Calculations with r2SCAN in the unnamed plane-wave code supply the work function, surface energy and mean nearest-neighbour distance of the 17 films that contain titanium gathered in the following table.

\begin{tabular}{lrrrrr}
\hline
crystal & crystal structure & film & work function (eV) & surface energy (J/m²) & mean nearest-neighbour distance (Å) \\
\hline
TiNbB2(010) & Amm2 & 8.2 Å & 3.927 & 3.711 & 2.05 \\
Ti2CN(11-20) & R-3m & 7.5 Å & 3.544 & 3.392 & 2.05 \\
TiFe2Si(110) & Heusler & 9.9 Å & 4.403 & 3.029 & 2.40 \\
TiN(110) & rock salt & 7.4 Å & 2.932 & 3.018 & 2.02 \\
TiMo3C2N2(11-20) & P-3m1 & 5.7 Å & 3.868 & 3.000 & 2.03 \\
TiSi(001) & Pnma & 10.0 Å & 4.123 & 2.581 & 2.46 \\
ZrTiSi2(010) & Pmn2\_1 & 20.3 Å & 2.522 & 2.543 & 2.52 \\
TiNbSi4(010) & Amm2 & 3.5 Å & 4.710 & 2.124 & 2.43 \\
Ti3Ga(0001) & P6\_3/mmc & 20.7 Å & 4.130 & 2.118 & 2.78 \\
TiAl(010) & C2/m & 13.2 Å & 3.439 & 2.013 & 2.71 \\
TiAlCu2(110) & Heusler & 8.4 Å & 4.625 & 1.950 & 2.55 \\
Ti2NiIrGe2(100) & Pmn2\_1 & 3.9 Å & 4.551 & 1.935 & 2.43 \\
Ti3Ag(111) & Cu3Au type & 7.0 Å & 4.272 & 1.866 & 2.85 \\
TiTaC2(110) & P4/mmm & 6.6 Å & 3.614 & 1.681 & 2.14 \\
Hf3TiC2N2(110) & P4mm & 11.4 Å & 2.891 & 1.601 & 2.16 \\
TiRuO4(010) & Cmmm & 9.9 Å & 5.896 & 0.746 & 1.91 \\
TiNbO4(010) & Cmmm & 13.6 Å & 4.283 & 0.636 & 1.94 \\
\hline
\end{tabular}

With 2.85 Å, Ti3Ag(111) has the largest mean nearest-neighbour distance in the table, and TiRuO4(010) has the smallest, at 1.91 Å. Judging from this table, the surface energy says little about the mean nearest-neighbour distance.